### Titanium vacancies compared by maximum shift of a host atom, defect formation energy and density of states near the Fermi level

Calculations with PBEsol in the unnamed code give the maximum shift of a host atom, defect formation energy and density of states near the Fermi level of 11 titanium vacancies, collected in the table below.

```
crystal     crystal structure                                                                               defect  max. shift of a host atom (Å)  defect formation energy (eV)  DOS within 0.4 eV of the Fermi level (states/eV per atom)
Ti                        fcc                                                         Ti vacancy, cell of 35 atoms                          0.045                         2.144                                                      1.622
Ti3MoSi4                 Pmmm  Ti vacancy (site 3 of 3), −1.5% biaxial strain in the (010) plane, cell of 31 atoms                          0.209                         2.013                                                      0.593
TiBe3                    R-3m                                          Ti vacancy (16-fold site), cell of 35 atoms                          0.163                         2.127                                                      0.541
Ti4HgPbC2               P-6m2                                           Ti vacancy (site 1 of 2), cell of 31 atoms                          0.088                         4.223                                                      0.529
TiAl2                    Cmmm                                                         Ti vacancy, cell of 35 atoms                          0.114                         2.209                                                      0.511
TiPdSi2                Pmc2_1                                                         Ti vacancy, cell of 31 atoms                          0.132                         1.698                                                      0.469
HfTi4N5                  R-3m                                           Ti vacancy (site 1 of 2), cell of 39 atoms                          0.084                         3.973                                                      0.367
TiNbSi4                  Amm2                                                         Ti vacancy, cell of 29 atoms                          0.177                         2.182                                                      0.315
ZrHfTiN3                 Imm2                                                         Ti vacancy, cell of 29 atoms                          0.157                         2.689                                                      0.292
Hf3Ti3C2N4                 Cm                                   Ti vacancy (next to 2 C and 4 N), cell of 35 atoms                          0.160                         4.545                                                      0.239
Ti2CN                    R-3m                                                         Ti vacancy, cell of 27 atoms                          0.094                         6.218                                                      0.218
```

Where the density of states near the Fermi level is higher, the defect formation energy is mostly lower. The Ti vacancy in Ti4HgPbC2 and the Ti vacancy in TiNbSi4 go against this tendency. The Ti vacancy in Ti4HgPbC2 has the higher density of states near the Fermi level (0.529 states/eV per atom against 0.315 states/eV per atom), yet its defect formation energy is higher than that of the Ti vacancy in TiNbSi4: 4.223 eV compared with 2.182 eV. The Ti vacancy in Ti2CN tops the list for defect formation energy with 6.218 eV, while the Ti vacancy in TiPdSi2 comes last with 1.698 eV. The 3 crystals that contain carbon have a mean defect formation energy of 4.995 eV, the others one of 2.379 eV. In these figures, the defects carry no charge, and atoms are exchanged with the pure elements.